On the change in volume per atom, distance to the site's neighbours and density of states near the Fermi level of point defects in crystals that contain nitrogen

We consider here 10 point defects in crystals that contain nitrogen, whose change in volume per atom, distance to the site's neighbours and density of states near the Fermi level were computed with r2SCAN in VASP 6.6.1 and are listed in the table that follows.

\begin{tabular}{lrrrrr}
\hline
crystal & crystal structure & defect & change in volume (\%) & mean distance to neighbours (Å) & DOS within 0.4 eV of the Fermi level (states/eV per atom) \\
\hline
Zr3TiN4 & P4/mmm & Cl-doped, cell of 32 atoms & 3.38 & 2.50 & 0.39 \\
YIn3N4 & Pm-3m & C-doped, cell of 32 atoms & 0.62 & 2.38 & 0.24 \\
ZrWN2 & P-6 & 16.7\% Bi & 1.78 & 2.36 & 0.19 \\
WMoN2 & P3m1 & 4.17\% S & 1.78 & 2.33 & 0.39 \\
ZrHfN2 & P-6m2 & Sc-doped, cell of 36 atoms & -0.28 & 2.29 & 0.24 \\
ZrTiN & Pmn2\_1 & C-doped, cell of 24 atoms & 0.73 & 2.21 & 0.51 \\
Al3Ga3PN5 & P3m1 & Mg-doped, cell of 36 atoms & 0.71 & 2.10 & 0.03 \\
Fe2N & P-31m & O-doped, cell of 27 atoms & 0.79 & 2.08 & 0.53 \\
Cr2Mo2CN3 & P3m1 & 12.5\% V & 0.47 & 2.07 & 0.42 \\
Sr3CrN3 & P6\_3/m & Cu-doped, cell of 28 atoms & -1.14 & 2.00 & 0.20 \\
\hline
\end{tabular}

The density of states near the Fermi level ranges from 0.03 states/eV per atom for Mg-doped Al3Ga3PN5 to 0.53 states/eV per atom for O-doped Fe2N. The density of states near the Fermi level does not appear to follow the change in volume per atom in any consistent way here.